Computed formation energy and net spin moment per atom for crystals of three elements

Below are the formation energy and net spin moment per atom for 11 crystals of three elements. I computed every value with PBE in VASP.

```
crystal,structure,formation energy (eV/atom),net moment per atom (μB)
Sr2NiGe3,Pnnm,-0.46,0.000
Hf9FeRu4,P6_3/mmc,-0.39,0.000
Co3NiSb12,R-3,-0.17,0.000
BaNi8P4,I4/m,-0.64,0.000
BaAl2Fe2,C2/c,0.04,0.000
TaVC2,P3m1,-0.04,0.060
Ni3Mo2P,P6_3/mmc,-0.31,0.070
NbMnCo,Amm2,-0.17,0.152
Al3Co20B6,Fm-3m,-0.29,0.619
MgFeSe2,Cm,-0.58,1.000
LaMnPd,Pnma,-0.31,1.334
```

Mean net spin moment per atom: 0.018 μB over the 4 crystals that contain nickel, 0.452 μB over all others. I find no clear relation between the formation energy and the net spin moment per atom in this table.